Calculations with SevenNet-0+D3(BJ) in SevenNet provide the formation energy and volume per atom of the 21 crystals that contain scandium shown in the table below.

```
crystal      structure  formation energy (eV/atom)  volume per atom (Å³)
LaY2ScO6            R3                     -3.5784                 14.57
LaLuSc2O6           Pm                     -3.5687                 12.78
LuScO3            R-3c                     -3.4980                 13.08
LaScO3            P3m1                     -3.4687                 13.81
ScAlO3            C2/m                     -3.3704                 11.33
ScAl2InO6           R3                     -2.8540                 10.09
LaSc3Bi2O9          Cm                     -2.7616                 13.47
ScAl2BiO6     P4_2/mcm                     -2.6776                 10.15
Sc2GaInO6        P-6m2                     -2.6519                 12.17
ScAlGa2O6           R3                     -2.6463                  9.97
MgSc2ZrO6       P4/mmm                     -2.6235                 12.43
ScInO3            C2/m                     -2.6011                 12.79
ScNbPb2O6         Pmm2                     -2.3331                 14.05
ScGaIn2O6          R-3                     -2.2039                 11.93
YSc6N7            Immm                     -2.0628                 11.70
YScN2           P4/mmm                     -1.9257                 13.00
ScGaCu2O4         C2/m                     -1.8772                 11.97
YSc4GaN6            Cm                     -1.7244                 11.57
SrLi3ScTe4       P-43m                     -0.9511                 32.80
ScSb3Te4Se2        R3m                     -0.5131                 28.84
ScGa6InN8         R-3m                     -0.4043                 10.14
```

The volume per atom ranges from 9.97 Å³ for ScAlGa2O6 to 32.80 Å³ for SrLi3ScTe4. The volume per atom and the formation energy show no discernible correlation here. With a volume per atom of 10.15 Å³, ScAl2BiO6 closely matches ScGa6InN8 (10.14 Å³), but the formation energy of ScAl2BiO6, -2.6776 eV/atom, is clearly distinct from the -0.4043 eV/atom of ScGa6InN8. The 15 crystals that contain oxygen have a mean volume per atom of 12.31 Å³, compared with 18.01 Å³ for the remainder.

It should be borne in mind that such calculations cannot show whether every one of these crystals can be synthesised. Some are known only on paper.